For 11 films that contain iron, surface energy and mean nearest-neighbour distance were calculated with SevenNet-0 using SevenNet 0.13.0. The results are tabulated below.

```
crystal         crystal structure    film  surface energy (J/m²)  mean nearest-neighbour distance (Å)
FeB(001)                     Pnma   4.0 Å                   2.61                                1.893
FeNiB(010)                   Ima2  10.0 Å                   2.37                                1.986
BeFeCoSi(110)               F-43m   9.4 Å                   1.91                                2.279
Fe2CoPd(110)               P4/mmm   7.8 Å                   1.46                                2.418
Fe2Ru(001)                   Fmmm  12.4 Å                   1.99                                2.427
MnFe3NiPt(110)               P4mm   5.4 Å                   1.73                                2.432
SrFe2As2(101)              I4/mmm   7.4 Å                   0.92                                2.468
Fe3Si(111)             Cu3Au type   6.2 Å                   1.76                                2.491
FePd(11-20)                  R-3m   8.1 Å                   1.94                                2.511
MnFeNiPd(110)                P4mm   5.7 Å                   1.27                                2.512
Fe2NiPt3(001)                P2/m  13.2 Å                   1.30                                2.570
```

- Of the crystals listed, Fe2NiPt3(001) has the largest mean nearest-neighbour distance (2.570 Å) and FeB(001) the smallest mean nearest-neighbour distance (1.893 Å).
- The surface energy and the mean nearest-neighbour distance largely run against each other: a higher surface energy usually comes with a smaller mean nearest-neighbour distance.
- The trend does not hold for FePd(11-20) and Fe2CoPd(110). With 1.94 J/m² against 1.46 J/m², the surface energy of FePd(11-20) is higher, while its mean nearest-neighbour distance, 2.511 Å against 2.418 Å, is larger.